Calculations with LDA in CP2K provided the density and volume per atom of the 9 crystals of space group Pm-3m listed here.

```json
[
  {"crystal": "YP6", "density (g/cm³)": 2.7, "volume per atom (Å³)": 24.319},
  {"crystal": "Ca3AsI3", "density (g/cm³)": 4.3, "volume per atom (Å³)": 32.076},
  {"crystal": "LaGa6", "density (g/cm³)": 4.8, "volume per atom (Å³)": 27.371},
  {"crystal": "Sc3InC", "density (g/cm³)": 4.9, "volume per atom (Å³)": 17.681},
  {"crystal": "Sc3TlB", "density (g/cm³)": 6.1, "volume per atom (Å³)": 19.211},
  {"crystal": "Sn3PbS4", "density (g/cm³)": 6.1, "volume per atom (Å³)": 23.393},
  {"crystal": "Sc3BBi", "density (g/cm³)": 6.2, "volume per atom (Å³)": 19.131},
  {"crystal": "In4Se3S", "density (g/cm³)": 6.5, "volume per atom (Å³)": 23.356},
  {"crystal": "ScIn3N4", "density (g/cm³)": 7.7, "volume per atom (Å³)": 12.061}
]
```

Crystals with a higher density mostly have a smaller volume per atom. In4Se3S does not follow this tendency: its density is higher than that of Sc3InC (6.5 g/cm³ compared with 4.9 g/cm³), yet its volume per atom is larger (23.356 Å³ compared with 17.681 Å³). Despite a larger volume per atom, In4Se3S is denser than Sc3InC. The reason is the heavier average atom in In4Se3S: 91.03 u, against 52.34 u. Among these crystals, the volume per atom is largest for Ca3AsI3, at 32.076 Å³, and smallest for ScIn3N4, at 12.061 Å³.